## Table of density, bulk modulus and shear modulus for crystals that contain oxygen

We calculated the density, bulk modulus and shear modulus of 20 crystals that contain oxygen with PBE in GPAW 26.7.0, and the table summarizes the results.

| crystal | density (g/cm³) | bulk modulus (GPa) | shear modulus (GPa) |
|---|---|---|---|
| Ba2MgWO6 (Fm-3m) | 7.0 | 121.68 | 72.9 |
| Sr2HfGeO6 (Fm-3m) | 6.8 | 169.95 | 102.3 |
| YAsO4 (I4_1/amd) | 4.7 | 123.25 | 54.3 |
| CdO (zinc blende) | 6.3 | 93.82 | 18.1 |
| SnO2 (P4_2/mnm) | 6.7 | 175.59 | 86.2 |
| ZrGeO4 (I-4m2) | 4.9 | 169.84 | 55.6 |
| Mg2ZrHfO6 (R3) | 5.8 | 146.18 | 72.3 |
| Mg3ZnO4 (Cmmm) | 4.3 | 155.63 | 99.0 |
| GeO2 (Fd-3m) | 2.7 | 113.71 | 30.8 |
| SnO2 (Pa-3) | 7.3 | 184.92 | 98.7 |
| Ca2WSeO8 (I-4) | 4.9 | 75.38 | 34.3 |
| SnO2 (Fd-3m) | 2.9 | 77.16 | 14.6 |
| SrZrTiPbO6 (Pmm2) | 6.4 | 103.55 | 41.6 |
| BaCeO2F2 (R3m) | 5.7 | 91.32 | 30.6 |
| MoGePbO6 (P312) | 6.3 | 95.39 | 36.0 |
| Ca3CO (Pm-3m) | 2.6 | 63.49 | 50.4 |
| AlIn3O6 (R3) | 6.5 | 165.22 | 72.6 |
| Zn4S3O (P-43m) | 4.3 | 80.49 | 34.1 |
| Al3InO6 (R3) | 5.0 | 202.16 | 109.4 |
| TiSnO4 (P-42_1m) | 5.5 | 190.04 | 94.3 |

The shear modulus is highest for Al3InO6 (109.4 GPa) and lowest for SnO2 (Fd-3m) (14.6 GPa). The shear modulus and the bulk modulus tend to go together in this table: a higher shear modulus usually comes with a higher bulk modulus. Compare Ca3CO with CdO. Although Ca3CO has the higher shear modulus (50.4 GPa versus 18.1 GPa), its bulk modulus of 63.49 GPa is lower than the 93.82 GPa of CdO.